Change in volume per atom and distance to the site's neighbours of point defects in crystals that contain oxygen

The change in volume per atom and distance to the site's neighbours given here for 10 point defects in crystals that contain oxygen came from PET-OMat-S calculations run in UPET.

| crystal | crystal structure | defect | change in volume (%) | mean distance to neighbours (Å) |
|---|---|---|---|---|
| Y2Si2O7 | C2/m | Hf-doped, cell of 33 atoms | -2.0 | 2.1057 |
| LiTaO3 | R3c | 12.5% Te | 0.2 | 2.0400 |
| BeO | P4_2/mnm | 6.25% N | 1.0 | 1.6809 |
| AlInO3 | R-3 | N-doped, cell of 40 atoms | 0.7 | 1.9991 |
| SrSnO3 | Imma | 2.78% P | 2.6 | 2.4237 |
| TiO2 | I4_1/amd | Ge-doped, cell of 54 atoms | -0.3 | 1.9226 |
| TiCoO3 | R-3 | Hf-doped, cell of 40 atoms | 1.4 | 2.0861 |
| ZnGa2O4 | spinel | Bi-doped, cell of 28 atoms | 6.0 | 2.2397 |
| Zr2HfTiO8 | P-42m | 6.25% N | 1.0 | 2.1393 |
| PbO2 | Pnma | 6.25% S | 9.7 | 2.6650 |

The distance to the site's neighbours ranged from 1.6809 Å for BeO with 6.25% N to 2.6650 Å for PbO2 with 6.25% S. Where the distance to the site's neighbours was larger, the change in volume per atom was mostly larger too. Hf-doped Y2Si2O7 and BeO with 6.25% N did not fit this. The distance to the site's neighbours of Hf-doped Y2Si2O7 was larger (2.1057 Å against 1.6809 Å), but its change in volume per atom, -2.0 %, was smaller than the 1.0 % of BeO with 6.25% N.